# Computed values of volumes per atom in crystals that contain lanthanum

VASP was used with LDA to calculate volumes per atom. The calculations cover 14 crystals that contain lanthanum. The table below gives the results. The mean atomic mass is fixed by the composition. The calculations play no part in it.

\begin{tabular}{lrrr}
\hline
crystal & structure & mean atomic mass (u) & volume per atom (Å³) \\
\hline
LaSiGe & P6\_3/mmc & 80 & 21.782 \\
LaRu3SiGe & P6\_3/mmc & 90 & 16.518 \\
La2CF & R-3m & 77 & 18.321 \\
LaRhO3 & Pnma & 58 & 11.959 \\
NaLaTi2O6 & P4/mmm & 35 & 11.280 \\
La2Co3Cu3 & Pmmm & 81 & 14.553 \\
LaTi3Si4 & Pm & 49 & 16.872 \\
LaMgSi & I4\_1md & 64 & 24.117 \\
LaLuAl2O6 & P4/mmm & 46 & 9.934 \\
La2ScHf & Pmm2 & 125 & 26.124 \\
BaLa2HfO6 & P2\_1/c & 69 & 15.604 \\
LaMg2TaO6 & C2/m & 46 & 13.030 \\
LaAgTeO & P3m1 & 98 & 24.463 \\
LaYO3 & P3m1 & 55 & 14.255 \\
\hline
\end{tabular}

The mean atomic mass and the volume per atom mostly rise together. Where the mean atomic mass is higher, the volume per atom is usually larger too. The tendency does not hold for every pair. For LaRu3SiGe, the mean atomic mass is higher than for LaMgSi (90 u and 64 u), but the volume per atom is smaller (16.518 Å³ and 24.117 Å³). Not all of these crystals are known to be makeable. Some exist only on paper, and calculations of this kind do not settle the question.